Formation energy, density, volume per atom and maximum zone-centre phonon frequency without LO shift, crystals that contain copper

Calculated with MACE-MPA-0 in MACE: formation energy, density, volume per atom and maximum zone-centre phonon frequency without LO shift for 13 crystals that contain copper.

<table>
<tr><th>crystal</th><th>structure</th><th>formation energy (eV/atom)</th><th>density (g/cm³)</th><th>volume per atom (Å³)</th><th>max. phonon at Γ, no LO shift (cm⁻¹)</th></tr>
<tr><td>CuAgBi2</td><td>Immm</td><td>0.153</td><td>10.0</td><td>24.502</td><td>151.74</td></tr>
<tr><td>TiCu</td><td>P3m1</td><td>0.088</td><td>6.3</td><td>14.641</td><td>228.12</td></tr>
<tr><td>Cu3Ir</td><td>Cmmm</td><td>0.073</td><td>12.5</td><td>12.717</td><td>232.25</td></tr>
<tr><td>CoNiCu</td><td>I4mm</td><td>0.061</td><td>8.9</td><td>11.308</td><td>232.96</td></tr>
<tr><td>RbMnCuN2</td><td>P-4m2</td><td>0.020</td><td>4.6</td><td>16.589</td><td>471.07</td></tr>
<tr><td>Al2Co3Cu3</td><td>Fmmm</td><td>-0.168</td><td>7.5</td><td>11.674</td><td>318.32</td></tr>
<tr><td>Al3Cu2Pt</td><td>Fmm2</td><td>-0.329</td><td>7.8</td><td>14.369</td><td>352.45</td></tr>
<tr><td>MgCu4S5</td><td>R3m</td><td>-0.386</td><td>3.8</td><td>18.977</td><td>343.30</td></tr>
<tr><td>Al3NiCuPt</td><td>P3m1</td><td>-0.624</td><td>8.3</td><td>13.228</td><td>316.14</td></tr>
<tr><td>MgCu5O6</td><td>Cm</td><td>-0.911</td><td>5.2</td><td>11.723</td><td>526.16</td></tr>
<tr><td>GaCuO2</td><td>P-6m2</td><td>-1.048</td><td>5.9</td><td>11.566</td><td>413.15</td></tr>
<tr><td>GaCuO2</td><td>R3m</td><td>-1.187</td><td>5.4</td><td>12.601</td><td>529.36</td></tr>
<tr><td>In2CuSnO6</td><td>P-6m2</td><td>-1.380</td><td>6.5</td><td>12.949</td><td>589.73</td></tr>
</table>

On the whole, formation energy runs against maximum zone-centre phonon frequency without LO shift: the higher the maximum zone-centre phonon frequency without LO shift, the lower the formation energy, with exceptions. RbMnCuN2 and Al3NiCuPt go against this: RbMnCuN2 has the higher maximum zone-centre phonon frequency without LO shift (471.07 cm⁻¹ against 316.14 cm⁻¹) but the higher formation energy (0.020 eV/atom against -0.624 eV/atom). For the 4 crystals that contain oxygen, mean maximum zone-centre phonon frequency without LO shift is 514.60 cm⁻¹. For all others it is 294.04 cm⁻¹.